# Table of minimum optical phonon frequency, lattice parameter c and Debye temperature for crystals of space group I-4 that contain sulfur

Here we collect 7 crystals of space group I-4 that contain sulfur and list their minimum optical phonon frequency, lattice parameter c and Debye temperature. All values were calculated with PET-MAD-S 1.6+D3(BJ), using UPET 0.3.1.

```
crystal    min. optical phonon at Γ (cm⁻¹)    c (Å)  elastic Debye temperature (K)
HfTiS4                                81.3  10.0990                         166.35
InAsS4                                80.9   9.3402                         212.43
TiSnS4                                92.1  10.1367                         224.60
AlGaAg2S4                             39.2  10.2317                         256.96
GaAsS4                                99.9   9.1887                         265.62
ZnAlInS4                              95.1  10.9710                         315.82
ZnAlBS4                              125.1   9.1110                         433.14
```

In most cases, going to a crystal with a higher minimum optical phonon frequency also brings a higher Debye temperature. The tendency does not hold everywhere. Take HfTiS4 and AlGaAg2S4: HfTiS4 has the higher minimum optical phonon frequency, 81.3 cm⁻¹ against 39.2 cm⁻¹, but its Debye temperature of 166.35 K is lower than the 256.96 K of AlGaAg2S4. If we sort the table by minimum optical phonon frequency, ZnAlBS4 comes out on top with 125.1 cm⁻¹ and AlGaAg2S4 at the bottom with 39.2 cm⁻¹.